## Crystals of space group P-4m2 that contain sulfur: lattice parameter a, formation energy, shear modulus and band gap

We use VASP 6.6.1 to calculate, with r2SCAN, the lattice parameter a, formation energy, shear modulus and band gap of 6 crystals of space group P-4m2 that contain sulfur. The table collects the results.

| crystal | a (Å) | formation energy (eV/atom) | shear modulus (GPa) | band gap (eV) |
|---|---|---|---|---|
| TlCuS2 | 3.99 | −0.3208 | 22.5 | 0.0 |
| CuInS2 | 3.93 | −0.6474 | 27.5 | 0.3 |
| CdHgS2 | 4.19 | −0.4915 | 15.7 | 0.6 |
| AgGaS2 | 3.74 | −0.6067 | 22.2 | 1.1 |
| MgHgS2 | 4.12 | −0.9179 | 17.5 | 1.5 |
| Al3CuAs2S2 | 3.89 | −0.7714 | 39.9 | 1.6 |

Of all entries, Al3CuAs2S2 shows the highest shear modulus (39.9 GPa), while CdHgS2 shows the lowest shear modulus (15.7 GPa). The shear modulus and the lattice parameter a mostly move in opposite directions in this table. Compare CuInS2 and AgGaS2. The shear modulus of CuInS2 is higher, 27.5 GPa against 22.2 GPa, but its lattice parameter a is larger: 3.93 Å against 3.74 Å. On average, the shear modulus is 30.0 GPa for the 3 crystals that contain copper and 18.5 GPa for the others.